The table lists Fermi velocity and density of states near the Fermi level for 13 crystals of the Cu3Au type, calculated with r2SCAN+rVV10 in VASP. Relaxation of the structures was done earlier with r2SCAN. Mean atomic masses come directly from the formulas, not from the calculations.

| crystal | mean Fermi velocity (×10⁵ m/s) | mean atomic mass (u) | DOS within 0.2 eV of the Fermi level (states/eV per atom) |
|---|---|---|---|
| Al3Cu | 13.095 | 36.1 | 0.340 |
| TiNi3 | 2.160 | 56.0 | 0.388 |
| CoCu3 | 5.159 | 62.4 | 0.423 |
| YGa3 | 8.059 | 74.5 | 0.384 |
| VAg3 | 3.936 | 93.6 | 0.501 |
| NbRh3 | 5.510 | 100.4 | 0.522 |
| Ag3W | 1.826 | 126.9 | 2.082 |
| AlPt3 | 3.970 | 153.1 | 0.649 |
| MgHg3 | 11.680 | 156.5 | 0.338 |
| CaHg3 | 8.824 | 160.5 | 0.455 |
| CoAu3 | 7.717 | 162.5 | 0.333 |
| ZrHg3 | 3.986 | 173.2 | 0.826 |
| HgPt3 | 4.000 | 196.5 | 0.958 |

Al3Cu shows the highest Fermi velocity here (13.095 ×10⁵ m/s), while Ag3W shows the lowest (1.826 ×10⁵ m/s). Crystals whose density of states near the Fermi level is higher tend to have a lower Fermi velocity. One case against the tendency is NbRh3 versus TiNi3: density of states near the Fermi level 0.522 states/eV per atom against 0.388 states/eV per atom, but Fermi velocity 5.510 ×10⁵ m/s against 2.160 ×10⁵ m/s, so the Fermi velocity of NbRh3 is higher. The density of states near the Fermi level of TiNi3 (0.388 states/eV per atom) is close to that of YGa3 (0.384 states/eV per atom), while the Fermi velocities differ clearly (2.160 ×10⁵ m/s and 8.059 ×10⁵ m/s).